The table below lists the bulk modulus and Poisson's ratio of 10 crystals that contain niobium, all calculated with MACE-MPA-0 in MACE 0.3.16.

```
crystal       structure  bulk modulus (GPa)  Poisson's ratio
NbGe2              Fddd              180.56             0.24
ZrNbCo4Si4         C2/m              213.09             0.27
Ba2LaNbCu2O8     P4/mmm              117.74             0.28
Sc2TaNbO8          Immm              179.83             0.29
NbMoC            P4/nmm              280.89             0.30
Ti2TaNbO8          Immm              195.69             0.32
ZrHfNbGeO8         P222              217.91             0.33
NbW2Mo3            Amm2              321.94             0.33
NbS              I4_1md              281.63             0.36
Nb2RuC         P6_3/mmc              221.63             0.36
```

As a general trend, a crystal with a higher Poisson's ratio tends to have a higher bulk modulus too. One case running against this is Ba2LaNbCu2O8, whose Poisson's ratio (0.28) exceeds that of NbGe2 (0.24) while its bulk modulus (117.74 GPa) is lower than that of NbGe2 (180.56 GPa).